### Computed ionisation energy and band gap across films that contain cadmium

For 6 films that contain cadmium, we calculated the ionisation energy and band gap with PBE+D3 as implemented in Quantum ESPRESSO 7.5. The crystal structures had been relaxed beforehand with a different method, PBEsol.

```
crystal          crystal structure    film  ionisation energy (eV)  band gap (eV)
CdZnS2(11-20)                 P3m1   7.9 Å                    6.11          2.220
ZnCd2SeS2(100)               I-4m2   4.1 Å                    5.58          1.964
ZnCdTe2(11-20)                 R3m   8.9 Å                    5.25          1.643
CdHgTeSe(11-20)                R3m   8.9 Å                    5.23          0.820
MgCd2Te3(010)                 Imm2  13.7 Å                    5.49          1.651
CdHgTeS(11-20)                 R3m   8.7 Å                    5.33          0.914
```

Of all crystals listed, CdZnS2(11-20) has the highest ionisation energy (6.11 eV), while CdHgTeSe(11-20) has the lowest ionisation energy (5.23 eV). The band gap mostly increases with the ionisation energy, so a higher ionisation energy usually means a larger band gap. The tendency does not hold for CdHgTeS(11-20) and ZnCdTe2(11-20). Although CdHgTeS(11-20) has a higher ionisation energy, 5.33 eV compared with 5.25 eV, its band gap of 0.914 eV is smaller than the 1.643 eV of ZnCdTe2(11-20). The ionisation energy is almost equal for ZnCdTe2(11-20) (5.25 eV) and CdHgTeSe(11-20) (5.23 eV), whereas the band gap is 1.643 eV and 0.820 eV, respectively.